This brief records the net spin moment per atom and density of states near the Fermi level calculated for 11 films with (010) faces. All values came from r2SCAN calculations run in the unnamed code. Structure relaxation had been done earlier with PBEsol.

| crystal | crystal structure | film | net moment per atom (μB) | DOS within 0.2 eV of the Fermi level (states/eV per atom) |
|---|---|---|---|---|
| Fe3CoNiPd(010) | Amm2 | 3.6 Å | 2.05 | 0.73 |
| Mn2CoNiP2(010) | P2_1/m | 6.8 Å | 1.25 | 0.48 |
| FeCoRu(010) | – | 8 Å, Ru at the surface | 1.83 | 0.91 |
| ScMnNi2P2(010) | Pmc2_1 | 6.9 Å | 0.51 | 0.58 |
| MnCoP(010) | Pnma | 3.4 Å | 1.60 | 0.72 |
| Ti3CrN4(010) | C2/m | 5.9 Å | 0.38 | 0.38 |
| Fe2Ni3PdB3(010) | – | 8 Å, Pd at the surface | 0.59 | 0.51 |
| Ti3CrCN3(010) | Cm | 7.5 Å | 0.29 | 0.37 |
| FeNiB2(010) | – | 7 Å, Fe at the surface | 0.43 | 0.39 |
| Fe3Ni5Pd2B10(010) | – | 7 Å, Pd at the surface | 0.21 | 0.34 |
| FeNi3B4(010) | Amm2 | 5.7 Å | 0.23 | 0.41 |

The density of states near the Fermi level mostly rose with the net spin moment per atom across the table. Mn2CoNiP2(010) and ScMnNi2P2(010) went against this tendency. Mn2CoNiP2(010) had the larger net spin moment per atom (1.25 μB against 0.51 μB), yet its density of states near the Fermi level (0.48 states/eV per atom) was lower than that of ScMnNi2P2(010) (0.58 states/eV per atom).

For the 4 entries that contain cobalt, the mean net spin moment per atom came to 1.68 μB. For the others it came to 0.38 μB. The net spin moment per atom was largest for Fe3CoNiPd(010), with 2.05 μB, and smallest for Fe3Ni5Pd2B10(010), with 0.21 μB.